## Summary of formation energy and density of states near the Fermi level across crystals of four elements

Calculated formation energy and density of states near the Fermi level for 13 crystals of four elements are tabulated here. Method: PBEsol, program: VASP 6.6.1. Mean atomic mass comes from the formula alone, not from the calculations.

| crystal | formation energy (eV/atom) | DOS within 0.2 eV of the Fermi level (states/eV per atom) | mean atomic mass (u) |
|---|---|---|---|
| Sr2ScVO6 (P4/mmm) | -2.995 | 0.1 | 37 |
| HfSi3Ge2C2 (Pm) | 0.104 | 0.2 | 54 |
| SrSnBi2O6 (Fm-3m) | -1.322 | 0.2 | 72 |
| Ta3Al2Si2C3 (R3m) | -0.344 | 0.2 | 69 |
| TaWSi2Ge2 (P4mm) | -0.295 | 0.2 | 94 |
| NiCuAg4Sn2 (Pm) | 0.012 | 0.4 | 99 |
| BaY2FeO5 (Immm) | -2.872 | 0.4 | 50 |
| Ge2SnPb2C (P3m1) | 0.737 | 0.4 | 115 |
| CuHgTeS (P3m1) | -0.099 | 0.4 | 106 |
| ZrFeBC (P4mm) | -0.422 | 0.5 | 42 |
| TlFeNiS2 (I-4m2) | -0.412 | 0.6 | 77 |
| LaNbCoAu (Amm2) | -0.005 | 0.9 | 122 |
| Mg2CdWTe6 (Fm-3m) | 0.404 | 1.0 | 111 |

Where the mean atomic mass is higher, the formation energy is higher in most cases. TaWSi2Ge2 and HfSi3Ge2C2 run against this: TaWSi2Ge2 has the higher mean atomic mass (94 u against 54 u), yet its formation energy is lower, -0.295 eV/atom against 0.104 eV/atom. Mean formation energy: -2.396 eV/atom for the 3 crystals that contain oxygen, -0.032 eV/atom for the rest.